# Computed band gap and formation energy for crystals of space group R32 that contain oxygen

The table below lists the band gap and formation energy of 9 crystals of space group R32 that contain oxygen, all calculated with PBEsol in VASP.

\begin{tabular}{lrr}
\hline
crystal & band gap (eV) & formation energy (eV/atom) \\
\hline
ScBiO3 & 2.149 & -2.38 \\
LaScIn2O6 & 2.761 & -2.46 \\
La3AlO6 & 3.588 & -3.32 \\
CaHfCo2O6 & 0.274 & -2.14 \\
LaFe3B4O12 & 0.435 & -2.15 \\
Sc2ZrPbO6 & 2.334 & -2.91 \\
Na2TaNO6 & 1.247 & -1.38 \\
Lu2YScO6 & 3.487 & -3.53 \\
CsLiNb2O6 & 1.491 & -2.43 \\
\hline
\end{tabular}

On the whole, crystals with a higher formation energy have a smaller band gap, though the rule is not strict. One pair that breaks the pattern is ScBiO3 and CsLiNb2O6. Although ScBiO3 has a higher formation energy (−2.38 eV/atom, compared with −2.43 eV/atom for CsLiNb2O6), its band gap is larger (2.149 eV, compared with 1.491 eV). The formation energy spans the range from −3.53 eV/atom for Lu2YScO6 to −1.38 eV/atom for Na2TaNO6.

It is typical for band gaps from PBEsol to fall short of measured values.